# A comparison of formation energy, volume per atom, band gap and density for crystals that contain silver

This table gives calculated values of the formation energy, volume per atom, band gap and density for 10 crystals that contain silver, with every calculation done in the unnamed plane-wave code at the HSE06 level.

| crystal | structure | formation energy (eV/atom) | volume per atom (Å³) | band gap (eV) | density (g/cm³) |
|---|---|---|---|---|---|
| TaAg4 | I4/m | 0.45 | 17.3 | 0.00 | 11.8 |
| Ag7AuSn | Imm2 | −0.03 | 18.3 | 0.00 | 10.8 |
| Ag2HgSiTe4 | I-42m | −0.20 | 31.7 | 0.67 | 6.3 |
| SrAgGe3 | I4mm | −0.25 | 22.1 | 0.00 | 6.2 |
| Ag2GeTeS2 | Imm2 | −0.26 | 25.6 | 1.00 | 5.2 |
| CdAgAuSiS4 | I-4 | −0.47 | 22.2 | 1.65 | 5.4 |
| CdAg2SiS4 | I-42m | −0.57 | 22.5 | 2.09 | 4.5 |
| Ga2CuAgSe4 | I-4 | −0.60 | 23.6 | 1.32 | 5.5 |
| Al2GaAg3S6 | P31m | −0.72 | 18.6 | 2.45 | 4.8 |
| AlAgSeS | I2_12_12_1 | −0.83 | 23.0 | 2.67 | 4.4 |

The density ranges from 4.4 g/cm³ for AlAgSeS, which has the lowest density, up to 11.8 g/cm³ for TaAg4, which has the highest density. The band gap and the density appear to be inversely linked, since a larger band gap generally comes with a lower density in this set. An example that breaks the trend is Ag2HgSiTe4, whose band gap of 0.67 eV is larger than the 0.00 eV of SrAgGe3, but whose density of 6.3 g/cm³ is higher than the 6.2 g/cm³ of SrAgGe3.

It should be kept in mind that calculations of this kind do not show whether all of these crystals can actually be made, and some of them exist only on paper.